For 15 crystals of the NiAs type, the longitudinal speed of sound and lattice parameter c were calculated with r2SCAN using VASP, and the results are gathered in the following table.

| crystal | longitudinal speed of sound (km/s) | c (Å) |
|---|---|---|
| AuSn | 3.19 | 5.58 |
| SnTe | 3.31 | 7.87 |
| GeSn | 3.56 | 6.84 |
| PbS | 3.61 | 7.31 |
| IrPb | 3.70 | 5.66 |
| AuSi | 3.72 | 5.47 |
| PdTe | 3.83 | 5.74 |
| GaAs | 4.09 | 6.33 |
| PaN | 4.59 | 6.05 |
| HfSe | 4.76 | 7.43 |
| SiGe | 5.17 | 5.76 |
| NbSe | 5.75 | 6.99 |
| WN | 6.79 | 5.78 |
| MgS | 7.42 | 6.13 |
| AlN | 11.53 | 4.84 |

Of all the crystals listed, AlN shows the highest longitudinal speed of sound (11.53 km/s), while the lowest longitudinal speed of sound belongs to AuSn (3.19 km/s). The longitudinal speed of sound offers little guidance as to the lattice parameter c here, since the two show no clear connection across the table. For the 3 crystals that contain nitrogen, the longitudinal speed of sound averages 7.64 km/s, whereas for the remaining crystals it averages 4.34 km/s.